This entry collects calculated values of the surface energy and mean nearest-neighbour distance for 17 films with (10-10) faces. All calculations were carried out in UPET at the PET-OMat-S level.

```
crystal          crystal structure    film  surface energy (J/m²)  mean nearest-neighbour distance (Å)
Sc2AlN3(10-10)               P-3m1  10.8 Å                  2.771                               2.0387
YSc2N3(10-10)                P-3m1   5.7 Å                  2.653                               2.0410
TaN(10-10)                   P-62m   7.5 Å                  2.127                               2.0838
Pt2Si(10-10)                 P-62m   5.6 Å                  1.482                               2.4031
FeNi(10-10)                   R-3m   5.0 Å                  2.313                               2.4417
Al2CuIr(10-10)              P6_3mc  10.8 Å                  1.963                               2.4865
Al2Cu(10-10)                 P-3m1  14.7 Å                  1.028                               2.5086
ZrAlNi(10-10)                P-62m  11.8 Å                  1.963                               2.5474
TaW6(10-10)                    R-3   3.4 Å                  3.295                               2.5550
CoSn(10-10)                 P6/mmm  16.6 Å                  1.103                               2.5763
CdSe(10-10)               wurtzite   7.6 Å                  0.228                               2.6139
Tc(10-10)                      hcp   7.1 Å                  2.649                               2.6548
TiCrSb2(10-10)               P-3m1   7.0 Å                  0.940                               2.7242
Pd(10-10)                      hcp  14.1 Å                  1.282                               2.7388
Mn3CdTe4(10-10)              P-3m1   7.3 Å                  0.252                               2.7873
GeSn(10-10)              NiAs type  14.2 Å                  0.373                               2.8973
Pb3Te2Se(10-10)              P-3m1   7.9 Å                  0.295                               2.9976
```

The largest mean nearest-neighbour distance in the table belongs to Pb3Te2Se(10-10) (2.9976 Å), the smallest to Sc2AlN3(10-10) (2.0387 Å). The surface energy and the mean nearest-neighbour distance tend to move in opposite directions: where the surface energy is higher, the mean nearest-neighbour distance is mostly smaller. The tendency does not hold for TaW6(10-10) and TaN(10-10). With a surface energy of 3.295 J/m², TaW6(10-10) exceeds TaN(10-10) (2.127 J/m²) in this respect, but its mean nearest-neighbour distance of 2.5550 Å is larger than that of TaN(10-10), which is 2.0838 Å. The surface energy hardly distinguishes YSc2N3(10-10) (2.653 J/m²) from Tc(10-10) (2.649 J/m²), whereas the mean nearest-neighbour distance does, being 2.0410 Å for the former and 2.6548 Å for the latter.